This table lists 9 crystals of space group Fm-3m together with their density of states near the Fermi level and volume per atom, each computed with MS-B86bl as implemented in VASP.

```json
[
  {"crystal": "TiRh7", "DOS within 0.2 eV of the Fermi level (states/eV per atom)": 0.82, "volume per atom (Å³)": 13.794},
  {"crystal": "TiPd7", "DOS within 0.2 eV of the Fermi level (states/eV per atom)": 1.10, "volume per atom (Å³)": 14.752},
  {"crystal": "TiCu7", "DOS within 0.2 eV of the Fermi level (states/eV per atom)": 0.67, "volume per atom (Å³)": 12.233},
  {"crystal": "Y6Al2C", "DOS within 0.2 eV of the Fermi level (states/eV per atom)": 0.69, "volume per atom (Å³)": 25.741},
  {"crystal": "Ba2TiNbO6", "DOS within 0.2 eV of the Fermi level (states/eV per atom)": 0.22, "volume per atom (Å³)": 13.493},
  {"crystal": "Y6Al2N", "DOS within 0.2 eV of the Fermi level (states/eV per atom)": 0.79, "volume per atom (Å³)": 24.948},
  {"crystal": "Y6Al2O", "DOS within 0.2 eV of the Fermi level (states/eV per atom)": 0.85, "volume per atom (Å³)": 24.688},
  {"crystal": "TiIr7", "DOS within 0.2 eV of the Fermi level (states/eV per atom)": 0.57, "volume per atom (Å³)": 14.020},
  {"crystal": "AlFe3", "DOS within 0.2 eV of the Fermi level (states/eV per atom)": 1.05, "volume per atom (Å³)": 11.820}
]
```

The highest density of states near the Fermi level in the table belongs to TiPd7 (1.10 states/eV per atom), and the lowest to Ba2TiNbO6 (0.22 states/eV per atom). Comparison of the volume per atom with the density of states near the Fermi level reveals no consistent trend across these crystals.